**Computed density, volume per atom, bulk modulus and formation energy for crystals of space group Pm-3m**

For 17 crystals of space group Pm-3m, we calculated the density, volume per atom, bulk modulus and formation energy with PBEsol, using VASP. The results are collected in the table below.

| crystal | density (g/cm³) | volume per atom (Å³) | bulk modulus (GPa) | formation energy (eV/atom) |
|---|---|---|---|---|
| Rb4Br3Cl | 3.29 | 38.96 | 14.5 | -1.8824 |
| Sr4Te3Se | 4.86 | 34.72 | 37.5 | -1.7908 |
| Na4I3Cl | 3.47 | 30.44 | 18.3 | -1.4786 |
| Pb4TeSe3 | 8.32 | 29.78 | 50.9 | -0.4657 |
| Sr3PbSe4 | 5.52 | 29.57 | 46.8 | -1.6851 |
| Na4I3F | 3.46 | 29.53 | 18.5 | -1.5493 |
| Te5Se3 | 6.58 | 27.59 | 65.5 | 0.0495 |
| Sc4Sb3P | 5.20 | 23.00 | 77.3 | -1.0303 |
| Ce3InO | 8.22 | 22.28 | 82.8 | -1.3371 |
| Mg3SnO | 4.21 | 16.38 | 75.1 | -1.1154 |
| Ti3AlB | 3.98 | 15.15 | 137.0 | -0.3977 |
| Ti3InC | 6.06 | 14.81 | 159.0 | -0.6260 |
| Fe3SnC | 9.12 | 10.86 | 261.7 | -0.0739 |
| Ta3WC4 | 14.91 | 10.79 | 357.3 | -0.4383 |
| GaFe3C | 8.05 | 10.29 | 251.2 | -0.1448 |
| NdB6 | 5.02 | 9.89 | 168.5 | -0.4897 |
| Zn3CuO4 | 7.00 | 9.60 | 192.2 | -1.1605 |

- As a rule, though not a strict one, the density increases along with the bulk modulus.
- Compare NdB6 and Pb4TeSe3. NdB6 has the higher bulk modulus, 168.5 GPa against 50.9 GPa, yet the density of NdB6, at 5.02 g/cm³, is lower than the 8.32 g/cm³ of Pb4TeSe3.
- At the top end of the density values sits Ta3WC4 with 14.91 g/cm³. At the bottom end is Rb4Br3Cl with 3.29 g/cm³.